Computed elastic constant C12, Poisson's ratio and formation energy for crystals of space group P6_3/mmc

This table covers 6 crystals of space group P6_3/mmc. For each crystal it gives the elastic constant C12, Poisson's ratio and formation energy. The values come from calculations with r2SCAN+rVV10 in the unnamed plane-wave code.

```
crystal  C12 (GPa)  Poisson's ratio  formation energy (eV/atom)
BP          110.33            0.219                       -0.07
WTe2         27.09            0.183                       -0.08
MoTe2        32.77            0.200                       -0.31
MoSe2        45.94            0.217                       -0.76
Pb3BPO3      66.64            0.301                       -1.24
Ba3BPO3      39.43            0.247                       -2.54
```

The highest Poisson's ratio in the table belongs to Pb3BPO3, at 0.301. The lowest belongs to WTe2, at 0.183. Crystals with a higher elastic constant C12 mostly have a higher Poisson's ratio as well.

Compare BP with Pb3BPO3. BP has an elastic constant C12 of 110.33 GPa, Pb3BPO3 one of 66.64 GPa. Still, BP has a lower Poisson's ratio, with 0.219 against 0.301. Take the 3 crystals that contain boron. Their Poisson's ratios average 0.256. The remaining crystals average 0.200.